## Table of effective hole mass, effective electron mass and volume per atom for crystals of space group P3m1

We calculated the effective hole mass, effective electron mass and volume per atom of 10 crystals of space group P3m1 with PBEsol as implemented in VASP 6.6.1, and the values are collected in the table. The mean atomic mass was not calculated but followed directly from the formula of each crystal.

```
crystal     hole mass (mₑ)  electron mass (mₑ)  mean atomic mass (u)  volume per atom (Å³)
Mg2Pb2SeS3            1.14               0.631                 79.77                28.700
Hf2TiSnO8             1.57               1.248                 54.30                28.070
MgZnBeTe3             0.31               0.136                 80.25                27.648
Al4In2AsP5            0.33               0.398                 47.28                22.422
MgZn2SeS2             0.34               0.161                 49.69                21.383
Mg2Zn3CdS6            0.58               0.195                 45.79                21.229
CaZn3O4               1.16               0.216                 37.53                13.087
In2BN3                0.15               0.068                 47.08                12.244
LuYAl2O6              1.25               0.370                 41.38                11.603
KLaZnH6               0.49               0.502                 27.72                10.801
```

Among these crystals, the volume per atom reached its maximum of 28.700 Å³ for Mg2Pb2SeS3 and its minimum of 10.801 Å³ for KLaZnH6. The volume per atom tended to be larger where the mean atomic mass was higher, with some exceptions.

For MgZnBeTe3 and Mg2Pb2SeS3, the relation was reversed: MgZnBeTe3 had the higher mean atomic mass (80.25 u, compared with 79.77 u), yet its volume per atom (27.648 Å³) was smaller than that of Mg2Pb2SeS3 (28.700 Å³). With 47.28 u and 47.08 u, Al4In2AsP5 and In2BN3 hardly differed in mean atomic mass. Their volume per atom, however, was 22.422 Å³ and 12.244 Å³.